Values for distance to the site's neighbours and maximum gap near the Fermi level of 12 point defects in crystals that contain indium come from PBE+D3(BJ) calculations run in CP2K.

\begin{tabular}{lrrrr}
\hline
crystal & crystal structure & defect & mean distance to neighbours (Å) & max. gap near the Fermi level (eV) \\
\hline
In2SeS & P-6m2 & 25\% Cd & 2.56 & 0.410 \\
AlGaInP3 & P3m1 & Cd-doped, cell of 36 atoms & 2.55 & 1.062 \\
Ga2In3As2P3 & Cm & S-doped, cell of 30 atoms & 2.59 & 0.228 \\
AlInAs2 & P-4m2 & 25\% Cd, +2.4\% biaxial strain in the (001) plane & 2.63 & 0.501 \\
AlInP2 & R3m & 14.3\% Sn & 2.65 & 1.073 \\
AlInAsP & Pmm2 & 25\% S, −1.5\% biaxial strain in the (001) plane & 2.54 & 0.467 \\
Al3In2As5 & Imm2 & 10\% Ge & 2.55 & 0.317 \\
AlIn4As5 & I-4m2 & 25\% Mg & 2.64 & 0.281 \\
In2Si2O7 & C2/m & 14.3\% N & 1.68 & 0.875 \\
GaInTeSe & R3m & 11.1\% Si & 2.64 & 0.292 \\
AlGaInSb3 & Imm2 & 6.67\% Ge & 2.56 & 0.203 \\
GaIn3AsP3 & Pmm2 & 16.7\% Cd & 2.56 & 0.322 \\
\hline
\end{tabular}

The distance to the site's neighbours says little about the maximum gap near the Fermi level here. AlInP2 with 14.3% Sn has the largest distance to the site's neighbours (2.65 Å), In2Si2O7 with 14.3% N the smallest (1.68 Å).